Calculated values of mean nearest-neighbour distance and density are given below for 18 crystals that contain oxygen. All were obtained with SevenNet-l3i5 using SevenNet.

```
crystal       structure  mean nearest-neighbour distance (Å)  density (g/cm³)
BaTaNO2          P4/mmm                                 2.24            8.532
HfCdO3              R32                                 2.13            8.317
Sn2Pb4Sb2O13       Imm2                                 2.10            8.134
SnPb2O4        P4_2/mbc                                 2.14            7.734
Sr2TaRuO6          C2/m                                 2.12            7.059
LaGaO3             R-3c                                 2.09            7.007
Ga4TeSeO4          Cmmm                                 2.23            6.750
Zr2HfTiO8         P-42m                                 2.00            6.655
LaYScAlO6           I-4                                 2.03            5.536
ZrSO             P4/nmm                                 2.39            5.486
SiSb2O5          Cmc2_1                                 1.83            5.203
GaSbO4           P3_121                                 1.86            4.317
Ca2LaNbO6         Fm-3m                                 2.24            4.216
Sr2Si2GeO8         P4bm                                 1.79            4.053
V2PbP4O14           P-1                                 1.63            3.974
Sc2AsPO8          I-4m2                                 1.73            3.918
CaCdS2O8           Amm2                                 1.63            3.661
SnSiO4              I-4                                 1.69            3.094
```

The mean nearest-neighbour distance is mostly larger where the density is higher. An exception is formed by Sn2Pb4Sb2O13 and ZrSO: the density of Sn2Pb4Sb2O13 (8.134 g/cm³) is higher than that of ZrSO (5.486 g/cm³), yet its mean nearest-neighbour distance (2.10 Å) is smaller than that of ZrSO (2.39 Å). Such calculations give no indication of whether every one of these crystals can be made, and some of them exist only on paper.